For 9 crystals of space group P2_1/m I computed the band gaps with r2SCAN+rVV10. The calculations were carried out in the unnamed plane-wave code, and the table summarizes the results. I took the crystal structures from earlier relaxations performed with r2SCAN. Unlike the other columns, the mean atomic mass is not a result of the calculations but is fixed by the formula.

| crystal | mean atomic mass (u) | band gap (eV) |
|---|---|---|
| NiPt3Si4 | 95 | 0.000 |
| ZrTa2C3 | 82 | 0.000 |
| Nb4CN | 66 | 0.000 |
| PbTiO3 | 61 | 3.379 |
| PbSO3 | 57 | 3.709 |
| BaTiO3 | 47 | 4.398 |
| TaVO5 | 45 | 1.919 |
| TiSnO3 | 43 | 2.329 |
| SrTiO3 | 37 | 4.488 |

As a rule, though not without exception, a crystal with a larger band gap has a lower mean atomic mass here. An exception is PbTiO3: its band gap of 3.379 eV is larger than that of TaVO5 (1.919 eV), but its mean atomic mass is higher, 61 u compared with 45 u. The 6 crystals that contain oxygen have a mean band gap of 3.370 eV, compared with 0.000 eV for the remaining ones.